### Volume per atom, density and density of states near the Fermi level of crystals that contain gold

For 10 crystals that contain gold I calculated the volume per atom, density and density of states near the Fermi level with rSCAN, running the calculations in GPAW 26.7.0. The table lists the results. The mean atomic mass is not a result of the calculations. It follows directly from each formula.

```
crystal        structure  volume per atom (Å³)  mean atomic mass (u)  density (g/cm³)  DOS within 0.2 eV of the Fermi level (states/eV per atom)
AuIr           CsCl type                 16.04                 194.6           20.142                                                       0.92
Ga2Au       antifluorite                 18.98                 112.1            9.810                                                       0.29
Au2SnBi            P-6m2                 24.68                 180.4           12.138                                                       0.43
Ni2AuPtSi2          P3m1                 14.04                  94.3           11.147                                                       0.37
AgAu2Sn            P-6m2                 21.89                 155.1           11.765                                                       0.45
In2Au       antifluorite                 23.73                 142.2            9.953                                                       0.34
YAu            CsCl type                 23.08                 142.9           10.283                                                       0.53
Al2Au       antifluorite                 18.16                  83.6            7.650                                                       0.29
ZnAu           CsCl type                 15.67                 131.2           13.899                                                       0.21
AuSn2           fluorite                 25.48                 144.8            9.437                                                       0.51
```

In this table AuIr reaches the highest density of states near the Fermi level, 0.92 states/eV per atom, while ZnAu has the lowest density of states near the Fermi level, 0.21 states/eV per atom. Crystals with a higher mean atomic mass mostly have a higher density of states near the Fermi level as well. Compare Au2SnBi with YAu. With 180.4 u against 142.9 u, Au2SnBi has a higher mean atomic mass, yet its density of states near the Fermi level of 0.43 states/eV per atom is lower than the 0.53 states/eV per atom of YAu. I see the same kind of exception for ZnAu and Ni2AuPtSi2. With 131.2 u, ZnAu has a higher mean atomic mass than Ni2AuPtSi2 with 94.3 u, but its density of states near the Fermi level of 0.21 states/eV per atom is lower than the 0.37 states/eV per atom of Ni2AuPtSi2.